### Calculated Debye temperature, Young's modulus and formation energy of crystals of space group P2_1

The table lists the Debye temperature, Young's modulus and formation energy of 8 crystals of space group P2_1, which we calculate with MACE-MPA-0 in MACE.

| crystal | elastic Debye temperature (K) | Young's modulus (GPa) | formation energy (eV/atom) |
|---|---|---|---|
| Na5InSe2S2 | 201.9 | 25 | -1.015 |
| GaOs2P | 302.1 | 180 | -0.095 |
| Zr2TeSO2 | 300.7 | 89 | -2.271 |
| Al2CoNi | 541.1 | 210 | -0.545 |
| MnCoSiGe | 521.7 | 241 | -0.324 |
| Ba2SiGeO6 | 308.5 | 67 | -2.779 |
| Fe2BSb | 299.0 | 91 | 0.173 |
| MgCd2Se2S | 205.8 | 41 | -0.861 |

The highest Debye temperature belongs to Al2CoNi, with 541.1 K. At the other end, the Debye temperature of Na5InSe2S2 is lowest, with 201.9 K. A higher Debye temperature largely goes together with a higher Young's modulus, though not for every pair of crystals. The tendency does not hold for Ba2SiGeO6 and Fe2BSb. With a Debye temperature of 308.5 K, Ba2SiGeO6 exceeds Fe2BSb (299.0 K) in this respect, but its Young's modulus of 67 GPa is lower than that of Fe2BSb, which is 91 GPa.